Net spin moments per atom for crystals that contain oxygen

For 8 crystals that contain oxygen, I calculated the net spin moments per atom with r2SCAN, using VASP 6.6.1. The values are collected below. Structural relaxation was carried out separately, with PBE+U, prior to these calculations. The mean atomic mass is not a result of the calculations. It follows directly from the formula.

| crystal | structure | mean atomic mass (u) | net moment per atom (μB) |
|---|---|---|---|
| VCrBi2O6 | C2/c | 61.69 | 0.50 |
| Ba3MnRh2O9 | P6_3/mmc | 54.45 | 0.00 |
| Cs2Zn4Co2O7 | P4_2/mnm | 50.48 | 0.00 |
| Fe5BiO8 | R-3m | 44.01 | 0.21 |
| VInO4 | Cmcm | 38.29 | 0.00 |
| Ti3VIn2O9 | C2/m | 37.88 | 0.07 |
| Na2Ni2Ge2O7 | Ama2 | 32.36 | 0.31 |
| K2CrO3 | Cmce | 29.70 | 0.00 |

The mean atomic mass and the net spin moment per atom vary largely independently of each other in these data.